The table lists the minimum direct gap and effective electron mass of 15 crystals of space group R3 that contain oxygen, as calculated with PBEsol in SIESTA 5.4.2. All structures had been relaxed with PBE before the values were calculated.

```
crystal    minimum direct gap (eV)  electron mass (mₑ)
ZnCdSn2O6                    1.071                 0.2
Sc2AlInO6                    3.748                 0.5
AlGa2InO6                    2.402                 0.2
Fe2SnPbO6                    0.549                 0.9
ScAl2BiO6                    2.809                 0.8
MgCdSn2O6                    1.549                 0.2
NaLiNb2O6                    3.164                 1.3
Sc3GaO6                      4.234                 1.6
La5YO9                       3.953                 1.3
GaIn3O6                      1.121                 0.1
Na2TaNbO6                    2.560                 0.7
Al3GaO6                      4.499                 0.4
LuScAl2O6                    4.612                 3.1
BaCdSn2O6                    1.336                 0.2
AlIn3O6                      1.536                 0.2
```

A tendency is seen for the minimum direct gap to be larger in crystals whose effective electron mass is larger. This does not hold for Fe2SnPbO6 and AlGa2InO6. The effective electron mass of Fe2SnPbO6 is larger, 0.9 mₑ against 0.2 mₑ, while its minimum direct gap is smaller, 0.549 eV against 2.402 eV.

The minimum direct gap ranges from 0.549 eV for Fe2SnPbO6 to 4.612 eV for LuScAl2O6. The 4 crystals that contain tin have a mean minimum direct gap of 1.126 eV, the others one of 3.149 eV.